The effective hole mass, minimum direct gap and mean nearest-neighbour distance of 6 crystals that contain barium, calculated at the PBE level with GPAW, are listed in the table. No conclusion on whether each of these crystals can be made is drawn from these calculations. Some of them exist only as models.

| crystal | hole mass (mₑ) | minimum direct gap (eV) | mean nearest-neighbour distance (Å) |
|---|---|---|---|
| BaSrCl2F2 (Imma) | 1.508 | 5.7 | 2.770 |
| Ba2MgF6 (P-3m1) | 6.871 | 5.6 | 2.369 |
| BaCaZr2O6 (Fm-3m) | 1.282 | 3.2 | 2.262 |
| BaTe (rock salt) | 0.379 | 2.0 | 3.539 |
| BaTiH2Se2 (Pmm2) | 0.367 | 0.7 | 2.254 |
| Ba3MgP2O (P4/mmm) | 0.380 | 0.6 | 2.590 |

A clear connection between mean nearest-neighbour distance and minimum direct gap cannot be established from these data. Although the mean nearest-neighbour distances of BaCaZr2O6 and BaTiH2Se2 are almost equal, at 2.262 Å and 2.254 Å, their minimum direct gaps differ markedly, at 3.2 eV and 0.7 eV. The mean nearest-neighbour distances range from 2.254 Å for BaTiH2Se2 to 3.539 Å for BaTe.